**Calculated band gap and effective hole mass of crystals of space group C2/m that contain oxygen**

Here we compare 11 crystals of space group C2/m that contain oxygen by their band gap and effective hole mass. The values are not measured but calculated, with PBE in GPAW.

```
crystal,band gap (eV),hole mass (mₑ)
NaCrO2,1.6,2.52
WPb2O5,3.1,2.37
Cd2P2O7,2.9,1.61
TiSiSn2O8,1.7,1.66
Zr2TiSiO8,1.5,2.09
HfSi3O8,3.4,1.59
Ta2O5,3.2,1.30
LaTaPb2O6,2.0,0.90
Mg9Zn2CdO12,2.8,1.08
MoPb2O5,2.9,2.41
Cu7AuO4,0.3,0.52
```

Looking down the column for band gap, we find the largest value for HfSi3O8 (3.4 eV) and the smallest for Cu7AuO4 (0.3 eV). Ordering the crystals by effective hole mass does not bring any evident order to their band gap.